Calculated bulk modulus and volume per atom of crystals of two elements

For 15 crystals of two elements, the bulk modulus and volume per atom given here were calculated with MACE-MPA-0, using MACE. The column giving the mean atomic mass follows from the formula and therefore carries no computational uncertainty.

```
crystal   structure  bulk modulus (GPa)  mean atomic mass (u)  volume per atom (Å³)
CoRh           C2/m                 222                 80.92                12.756
TiSi2        P6_222                 169                 34.68                13.916
Nb2Re          Fmmm                 266                124.01                16.959
OsSi          P2_13                 119                109.16                13.454
Fe3Pd          Immm                 166                 68.49                12.985
HfO2         rutile                 211                 70.16                12.737
Co6Pd          C2/m                 191                 65.72                11.667
Si7C          P-43m                  81                 26.08                17.331
Si13Ge           Cm                  85                 31.27                20.621
Nb2O5          Pbam                  37                 37.97                17.719
AgBi3    Cu3Au type                  46                183.70                28.929
CoPt           R-3m                 237                127.01                13.709
Sn3Te2       P2_1/m                  31                122.27                33.396
CoCu          P-6m2                 152                 61.24                11.486
Si5Ge7           Cm                  81                 54.07                22.134
```

At the upper end of the bulk modulus values stands Nb2Re, with 266 GPa. At the lower end stands Sn3Te2, with 31 GPa. The volume per atom and the bulk modulus tend to move in opposite directions: where the volume per atom is larger, the bulk modulus is mostly lower. One departure from this pattern concerns Nb2Re and CoCu. The volume per atom of Nb2Re is larger (16.959 Å³ against 11.486 Å³), while its bulk modulus is higher (266 GPa against 152 GPa).